### A table of volume per atom and density for crystals of space group I-4

We calculated the volume per atom and density for 7 crystals of space group I-4 and collected the results in the table below. The method was PET-OMat-S, and the program was UPET. We did not calculate the mean atomic mass. It came straight from the formula of each crystal. We should add that not every crystal in this list is known to be makeable. Calculations like ours do not show this, and some of the crystals exist only on paper.

| crystal | volume per atom (Å³) | mean atomic mass (u) | density (g/cm³) |
|---|---|---|---|
| Al2CuAuTe4 | 29.380 | 103.1 | 5.83 |
| Si2Ge4SnPb | 26.157 | 84.1 | 5.34 |
| Pt3P | 15.592 | 154.1 | 16.41 |
| Pd3P | 14.581 | 87.6 | 9.97 |
| Zn4SiSnO8 | 12.906 | 38.3 | 4.93 |
| Ni3P | 10.885 | 51.8 | 7.90 |
| Si5GeN8 | 10.060 | 23.2 | 3.83 |

As a rule, a larger volume per atom went along with a higher mean atomic mass in this table. The rule was a tendency, and it had exceptions. The trend did not hold for every pair. Al2CuAuTe4 had the larger volume per atom (29.380 Å³ against 15.592 Å³), yet its mean atomic mass (103.1 u) was lower than that of Pt3P (154.1 u).